Calculations with MACE-MPA-0 in MACE gave the density, mean nearest-neighbour distance and formation energy shown below for 10 crystals of space group R-3m that contain tungsten. Mean atomic mass is derived from the formula, not from the calculations.

```
crystal    density (g/cm³)  mean atomic mass (u)  mean nearest-neighbour distance (Å)  formation energy (eV/atom)
Hf2W3N5               14.9                 97.85                                2.204                       -0.71
NbW                   13.0                138.37                                2.845                        0.35
WMo3                  12.4                117.92                                2.735                        0.00
TaWC2                 14.9                 97.20                                2.205                       -0.21
TiAl3Co3W              7.7                 61.18                                2.592                       -0.18
TaW2B6                12.7                 68.17                                1.962                       -0.29
Cr7W6                 13.8                112.85                                2.530                        0.05
Ta4WC5                14.6                 96.77                                2.222                       -0.47
VW                    13.1                117.39                                2.658                       -0.08
TaW                   17.8                182.39                                2.794                       -0.08
```

The mean nearest-neighbour distance is largest for NbW, at 2.845 Å, and smallest for TaW2B6, at 1.962 Å. As a rule, the formation energy is higher for the crystals whose mean nearest-neighbour distance is larger. TaW departs from the tendency relative to Cr7W6: a larger mean nearest-neighbour distance (2.794 Å against 2.530 Å) with a lower formation energy (-0.08 eV/atom against 0.05 eV/atom). With a mean nearest-neighbour distance of 2.204 Å for Hf2W3N5 and 2.205 Å for TaWC2, the two are almost equal in mean nearest-neighbour distance. Their formation energy, at -0.71 eV/atom and -0.21 eV/atom, is not.